For 10 crystals that contain caesium, the formation energy and volume per atom were calculated with PET-OMat-S using UPET 0.3.1, and the results are given in the following table. Unlike the other columns, the mean atomic mass was taken from the formula rather than calculated.

| crystal | structure | formation energy (eV/atom) | mean atomic mass (u) | volume per atom (Å³) |
|---|---|---|---|---|
| Cs3Sb | Fm-3m | −0.34 | 130 | 51.0 |
| CsTlICl | P4mm | −1.44 | 125 | 48.4 |
| CsBaSb4 | Pm | −0.49 | 126 | 41.4 |
| Cs2Se5 | P2_12_12_1 | −0.63 | 94 | 40.8 |
| CsBi2 | cubic Laves | −0.29 | 184 | 39.6 |
| CsGeI2Cl | Pmmm | −1.09 | 99 | 39.3 |
| CsPbCl3 | Amm2 | −1.71 | 89 | 36.8 |
| CsInCl3 | P6_3/mmc | −1.49 | 71 | 35.0 |
| CsScCl3 | P6_3/mmc | −2.16 | 57 | 30.9 |
| CsRbLa2Si8 | C2 | −0.12 | 60 | 24.3 |

The largest volume per atom in the table was that of Cs3Sb (51.0 Å³), and the smallest was that of CsRbLa2Si8 (24.3 Å³). On the whole, where the mean atomic mass was higher, the volume per atom was larger too. This tendency did not hold for CsBi2 and CsTlICl. Although CsBi2 had the higher mean atomic mass (184 u against 125 u), its volume per atom of 39.6 Å³ was smaller than the 48.4 Å³ of CsTlICl.